Below are change in volume per atom and distance to the site's neighbours for 10 point defects in crystals that contain tin. The values were computed with PBE, using VASP 6.6.1.

\begin{tabular}{lrrrr}
\hline
crystal & crystal structure & defect & change in volume (\%) & mean distance to neighbours (Å) \\
\hline
GeSn4C3 & P-43m & 12.5\% Ga & -3.0 & 2.21 \\
Ta3Sn & Pm-3n & Ti-doped, cell of 32 atoms & -0.2 & 3.09 \\
SrSnN2 & P4/nmm & Nb-doped, cell of 32 atoms & -0.2 & 2.08 \\
GeSnO4 & Cmmm & Al-doped, cell of 24 atoms & -0.1 & 1.95 \\
Ir5Sn7 & I4mm & 4.76\% Sb & 0.1 & 3.03 \\
Cu3Ag3Sn2 & Pmm2 & 16.7\% Au & 0.1 & 2.93 \\
Hf2SnC & P6\_3/mmc & 12.5\% Pb & 0.5 & 3.23 \\
SnPbSe2 & R-3m & Sb-doped, cell of 28 atoms & 0.7 & 2.94 \\
Si3Ge3Sn2 & Cm & 8.33\% As & 0.8 & 2.64 \\
Ba2TiSnO6 & Fm-3m & Sb-doped, cell of 40 atoms & 0.8 & 2.13 \\
\hline
\end{tabular}

Hf2SnC with 12.5% Pb has the largest distance to the site's neighbours in the table (3.23 Å), Al-doped GeSnO4 the smallest (1.95 Å). Sorting by change in volume per atom gives no clear pattern in distance to the site's neighbours. Crystals that contain germanium (3 of them) average 2.27 Å in distance to the site's neighbours. The remaining crystals average 2.78 Å.